Crystals of space group Pm compared by density, effective electron mass and volume per atom

Listed below are density, effective electron mass and volume per atom of 17 crystals of space group Pm. Every value was calculated with r2SCAN using GPAW. Not all of these crystals are known to exist outside calculations. Results of this kind do not show which ones can be made.

\begin{tabular}{lrrr}
\hline
crystal & density (g/cm³) & electron mass (mₑ) & volume per atom (Å³) \\
\hline
Si3GeC2N8 & 3.74 & 0.48 & 9.3 \\
Si3Ge2CN8 & 4.05 & 0.49 & 10.4 \\
Sr2CaMgC4O12 & 3.40 & 1.70 & 11.7 \\
Mg2ZnCdO4 & 4.68 & 0.27 & 12.9 \\
Hf2WMoO10 & 7.31 & 0.98 & 12.9 \\
TaNb2VO10 & 5.09 & 1.96 & 13.5 \\
TaNb2SbO10 & 5.60 & 0.74 & 13.7 \\
MgCd3O4 & 5.85 & 0.17 & 15.1 \\
NaAuH2S2 & 4.52 & 0.26 & 17.5 \\
K2PH4N & 1.46 & 0.45 & 18.1 \\
Si11Ge5 & 3.33 & 0.27 & 21.0 \\
Si5Ge6Sn & 4.27 & 0.27 & 22.5 \\
Al6As5P & 3.49 & 0.31 & 22.5 \\
Ga2In2AsP3 & 4.73 & 0.09 & 23.6 \\
Si5Sn3 & 4.10 & 0.20 & 25.2 \\
Cd4TeSeS2 & 5.28 & 0.11 & 28.3 \\
ZnCd3Te2SeS & 5.46 & 0.09 & 29.2 \\
\hline
\end{tabular}

On average, the effective electron mass is 0.97 mₑ for the 6 crystals that contain oxygen and 0.27 mₑ for the others. As a rule, a larger effective electron mass goes with a smaller volume per atom in this table. Compare TaNb2VO10 with Si3GeC2N8: TaNb2VO10 has the larger effective electron mass, 1.96 mₑ against 0.48 mₑ, and still its volume per atom (13.5 Å³) is larger than that of Si3GeC2N8 (9.3 Å³).